### A table of mean nearest-neighbour distance, minimum direct gap, surface energy and electron affinity for films that contain oxygen

Using HSE06 in the unnamed code, we obtained the mean nearest-neighbour distance, minimum direct gap, surface energy and electron affinity of 11 films that contain oxygen. The table shows them.

```
crystal        crystal structure    film  mean nearest-neighbour distance (Å)  minimum direct gap (eV)  surface energy (J/m²)  electron affinity (eV)
Ca2PtO4(100)                Pbam   5.7 Å                               2.0555                      1.5                    1.9                   3.496
SrW2O6(010)                 C2/m  17.6 Å                               1.9335                      2.7                    0.9                   4.146
ZnGeO3(10-11)                R-3  12.4 Å                               1.8396                      3.6                    1.4                   4.565
CuScO2(11-20)               R-3m   6.4 Å                               1.8694                      3.6                    1.0                   1.529
Ga2O3(100)                  Pbcn  14.7 Å                               1.9093                      4.1                    1.2                   3.452
ZnMoO4(110)                 P2/c  10.8 Å                               1.8090                      4.2                    0.4                   5.247
Ag2SO3(001)               P2_1/c   4.7 Å                               1.7350                      4.3                    0.2                   2.911
NbGaO4(001)                 P2/c   7.4 Å                               1.8788                      4.3                    1.3                   3.516
TiO2(110)                   Pbcn   7.0 Å                               1.8132                      4.7                    0.9                   4.005
TiZnO3(10-11)                R-3  12.5 Å                               1.8648                      4.7                    1.1                   3.073
BeO(101)                P4_2/mnm  11.6 Å                               1.5694                      7.2                    1.7                   1.181
```

A trend links the two properties. When the minimum direct gap is larger, the mean nearest-neighbour distance is usually smaller. An exception is NbGaO4(001). Its minimum direct gap of 4.3 eV is larger than the 3.6 eV of ZnGeO3(10-11). Its mean nearest-neighbour distance of 1.8788 Å is larger than the 1.8396 Å of ZnGeO3(10-11). TiZnO3(10-11) and ZnMoO4(110) form another counterexample. The minimum direct gap of TiZnO3(10-11) is larger (4.7 eV against 4.2 eV), while its mean nearest-neighbour distance is larger (1.8648 Å against 1.8090 Å). The minimum direct gap ranges from 1.5 eV for Ca2PtO4(100) to 7.2 eV for BeO(101).